Mean nearest-neighbour distance and maximum zone-centre phonon frequency without LO shift of crystals of space group P6_3/mmc

This table presents the mean nearest-neighbour distance and maximum zone-centre phonon frequency without LO shift of 18 crystals of space group P6_3/mmc. The values were computed with MACE-MPA-0 using MACE 0.3.16. The mean atomic mass is not a result of the calculations but follows directly from the chemical formula.

```
crystal  mean nearest-neighbour distance (Å)  mean atomic mass (u)  max. phonon at Γ, no LO shift (cm⁻¹)
Na2InSn                                 3.14                    70                                 156.6
InGe2N                                  2.47                    69                                 181.4
CaInAs                                  3.09                    77                                 194.5
CoCuPt                                  2.48                   106                                 225.8
SrCuP                                   2.64                    61                                 238.2
W2GeC                                   2.27                   113                                 339.7
SrVS3                                   2.55                    47                                 359.9
Hf2InN                                  2.45                   121                                 368.3
NbMnC2                                  2.10                    43                                 497.0
Nb2PC                                   2.32                    57                                 529.9
AlC                                     2.03                    19                                 530.0
BaPdO3                                  2.22                    58                                 545.0
InAuO2                                  2.11                    86                                 561.3
MoN                                     2.16                    55                                 621.6
Ta3VC2                                  2.31                   103                                 647.3
Ti3GeC2                                 2.22                    40                                 672.8
LuTaN2                                  2.25                    96                                 674.8
MgAgBO3                                 1.71                    32                                1143.5
```

The maximum zone-centre phonon frequency without LO shift is highest for MgAgBO3, with 1143.5 cm⁻¹, and lowest for Na2InSn, with 156.6 cm⁻¹. As a rule, those crystals whose maximum zone-centre phonon frequency without LO shift is higher have a mean nearest-neighbour distance that is smaller. An exception is Ta3VC2 compared with NbMnC2. Its maximum zone-centre phonon frequency without LO shift is higher: 647.3 cm⁻¹ versus 497.0 cm⁻¹. Its mean nearest-neighbour distance is larger: 2.31 Å versus 2.10 Å. LuTaN2 and AlC also run against the tendency: the maximum zone-centre phonon frequency without LO shift is higher for LuTaN2, at 674.8 cm⁻¹ compared with 530.0 cm⁻¹, while the mean nearest-neighbour distance of LuTaN2, 2.25 Å, is larger than that of AlC, 2.03 Å. For the 3 crystals that contain oxygen, the maximum zone-centre phonon frequency without LO shift averages 749.9 cm⁻¹. The other crystals have a mean value of 415.9 cm⁻¹.